Below are mean nearest-neighbour distance and electron affinity of 14 films that contain arsenic, all computed with PBEsol using VASP 6.6.1.

| crystal | crystal structure | film | mean nearest-neighbour distance (Å) | electron affinity (eV) |
|---|---|---|---|---|
| Mg5Si5Bi2As8(11-20) | – | 10 Å, Bi at the surface | 2.41 | 4.20 |
| Al3Sb2As(11-20) | P3m1 | 6.4 Å | 2.56 | 5.04 |
| Ga2AsN(11-20) | P3m1 | 7.1 Å | 2.03 | 4.37 |
| Al2GaSbAs2(11-20) | P3m1 | 6.2 Å | 2.49 | 4.99 |
| Ga3InSbAs3(010) | Cm | 4.2 Å | 2.46 | 3.72 |
| BiAs(11-20) | R3m | 16.7 Å | 2.77 | 4.47 |
| B5SbAs4(11-20) | R3m | 3.4 Å | 2.00 | 4.23 |
| Al2Ga3SbAs3N3(10-10) | P31m | 10.3 Å | 2.09 | 4.21 |
| Ga4Sb3As(010) | Cm | 8.5 Å | 2.54 | 4.01 |
| Ga3In3As5P(100) | – | 12 Å, P at the surface | 2.45 | 4.17 |
| Ga2SbAs(110) | – | 9 Å, As at the surface | 2.52 | 4.16 |
| CaZn2SbAs(11-20) | P3m1 | 8.5 Å | 2.61 | 3.37 |
| ZnNiAs2Te2(100) | Pmn2_1 | 4.3 Å | 2.38 | 4.35 |
| Al4Sb2AsP(010) | Cm | 4.1 Å | 2.42 | 3.77 |

The largest electron affinity belongs to Al3Sb2As(11-20) (5.04 eV), the smallest to CaZn2SbAs(11-20) (3.37 eV). The electron affinity and the mean nearest-neighbour distance show no clear relation in this table. Mean electron affinity: 4.50 eV for the 4 crystals that contain aluminium, 4.11 eV for the others.